### Density and lattice parameter a of crystals of space group P3m1 that contain sulfur

This table brings together 9 crystals of space group P3m1 that contain sulfur and reports their density and lattice parameter a, which we compute with PW91 in GPAW 26.7.0. The formula alone determines the mean atomic mass, so this column is not a calculated result.

\begin{tabular}{lrrr}
\hline
crystal & density (g/cm³) & mean atomic mass (u) & a (Å) \\
\hline
Mn2SeS & 3.812 & 55.2 & 4.088 \\
Mg3HgSeS3 & 3.749 & 56.1 & 4.130 \\
Ni2SeS & 5.418 & 57.1 & 3.668 \\
ZnCd3S4 & 4.522 & 66.4 & 4.090 \\
ZnCd2SeS2 & 4.794 & 72.2 & 4.117 \\
Cd3HgSeS3 & 5.481 & 89.1 & 4.241 \\
Cd4TeSeS2 & 5.147 & 90.0 & 4.342 \\
ZnHg2SeS2 & 6.550 & 101.6 & 4.151 \\
Hg4TeSeS2 & 7.355 & 134.1 & 4.401 \\
\hline
\end{tabular}

As a rule, the crystals with the higher mean atomic mass also show the larger lattice parameter a. ZnCd3S4 and Mg3HgSeS3 run against this trend: ZnCd3S4 has the higher mean atomic mass (66.4 u against 56.1 u), yet its lattice parameter a is smaller, 4.090 Å against 4.130 Å. As a rule, PW91 overestimates volumes slightly and therefore underestimates densities slightly.